**Calculated distance to the site's neighbours and change in volume per atom: point defects in crystals that contain phosphorus**

This table covers 13 point defects in crystals that contain phosphorus. For each crystal it gives distance to the site's neighbours and change in volume per atom, as calculated with GFN1-xTB in tblite.

| crystal | crystal structure | defect | mean distance to neighbours (Å) | change in volume (%) |
|---|---|---|---|---|
| AlIn5P6 | P-4m2 | O-doped, cell of 24 atoms | 2.37 | -2.208 |
| GaIn2P3 | P3m1 | Mg-doped, cell of 24 atoms | 2.47 | -1.081 |
| GaInAsP | P3m1 | Hg-doped, cell of 32 atoms | 2.58 | -0.212 |
| Ga3In2P5 | Imm2 | As-doped, cell of 30 atoms | 2.48 | 0.126 |
| Al5GaAs2P4 | P3m1 | Si-doped, cell of 48 atoms | 2.35 | 0.572 |
| Al3As2P | Cm | Mg-doped, cell of 36 atoms | 2.50 | 0.579 |
| GaInP2 | Pmn2_1 | Hg-doped, cell of 32 atoms | 2.59 | 0.998 |
| Al5As4P | R3m | In-doped, cell of 30 atoms | 2.66 | 1.251 |
| In6As5P | Pm | Se-doped, cell of 24 atoms | 2.69 | 1.608 |
| In3AsP2 | P3m1 | 12.5% Se | 2.69 | 1.812 |
| AlGa2As2P | Cm | 25% Cd, −1% biaxial strain in the (001) plane | 2.72 | 2.096 |
| Ga5As2P3 | R3m | Pb-doped, cell of 30 atoms | 2.77 | 2.538 |
| Al2GaAs2P | I-4m2 | 10% Se | 2.55 | 2.655 |

The change in volume per atom ranges from -2.208 % for O-doped AlIn5P6 to 2.655 % for Al2GaAs2P with 10% Se. In most pairs of crystals, the one with the larger change in volume per atom also has the larger distance to the site's neighbours. The tendency fails for Al2GaAs2P with 10% Se and Se-doped In6As5P. The change in volume per atom is 2.655 % for Al2GaAs2P with 10% Se and 1.608 % for Se-doped In6As5P. The distance to the site's neighbours is 2.55 Å for Al2GaAs2P with 10% Se and 2.69 Å for Se-doped In6As5P, so that of Al2GaAs2P with 10% Se is smaller. Another departure from the tendency involves Si-doped Al5GaAs2P4 and Mg-doped GaIn2P3. Of the two, Si-doped Al5GaAs2P4 has the larger change in volume per atom (0.572 % versus -1.081 %). Its distance to the site's neighbours is smaller, however, with 2.35 Å versus 2.47 Å for Mg-doped GaIn2P3. Split the table by whether the crystals contain arsenic. The 9 that do have a mean change in volume per atom of 1.433 %. The others have a mean of -0.541 %.